Net spin moment per atom, density and mean nearest-neighbour distance for a set of crystals that contain molybdenum

Table entries give the net spin moment per atom, density and mean nearest-neighbour distance for 8 crystals that contain molybdenum. These values come from HSE06 calculations carried out in the unnamed code.

```
crystal           net moment per atom (μB)  density (g/cm³)  mean nearest-neighbour distance (Å)
CoMo (CsCl type)                       1.2             9.53                                2.598
MoO2 (fluorite)                        0.7             7.24                                2.120
MoSnO4 (I4_1md)                        0.3             6.60                                2.013
InMoO4 (Cmmm)                          0.2             6.38                                1.967
MoO2 (P4_2/mnm)                        0.7             6.28                                1.979
La2MoO2 (I4/mmm)                       0.9             5.72                                2.646
MoP2 (Pa-3)                            0.8             4.86                                2.287
NiMoO4 (Cmcm)                          0.3             4.71                                1.797
```

The net spin moment per atom ranges from 0.2 μB for InMoO4 to 1.2 μB for CoMo. A larger net spin moment per atom usually goes together with a larger mean nearest-neighbour distance in this table. The tendency does not hold for CoMo and La2MoO2: CoMo has the larger net spin moment per atom, 1.2 μB against 0.9 μB, but a smaller mean nearest-neighbour distance, 2.598 Å against 2.646 Å.